For 7 crystals that contain sulfur we ran PBE+D3(BJ) calculations in GPAW. The table shows the resulting shear modulus, formation energy and mean nearest-neighbour distance. Unlike the other columns, the mean atomic mass is taken from the formula and not from the calculations.

| crystal | structure | mean atomic mass (u) | shear modulus (GPa) | formation energy (eV/atom) | mean nearest-neighbour distance (Å) |
|---|---|---|---|---|---|
| In2SeS | P3m1 | 85 | 16 | -0.543 | 2.59 |
| Al4TeSe2S | P3m1 | 53 | 19 | -0.587 | 2.47 |
| Ga2SeS | P3m1 | 63 | 20 | -0.640 | 2.42 |
| W2TeS3 | Pmc2_1 | 99 | 46 | -0.721 | 2.46 |
| Al2SeS | P3m1 | 41 | 20 | -0.779 | 2.38 |
| ZrTiS6 | Pm | 41 | 27 | -1.263 | 2.30 |
| ZrHfSe2S2 | P3m1 | 82 | 27 | -1.521 | 2.59 |

Among these crystals, W2TeS3 has the highest shear modulus (46 GPa) and In2SeS the lowest (16 GPa). If you compare pairs of crystals, the one with the higher formation energy mostly has the lower shear modulus. The tendency does not hold for W2TeS3 and ZrTiS6. The formation energy of W2TeS3 is -0.721 eV/atom and that of ZrTiS6 is -1.263 eV/atom, but the shear modulus of W2TeS3 (46 GPa) is higher than that of ZrTiS6 (27 GPa).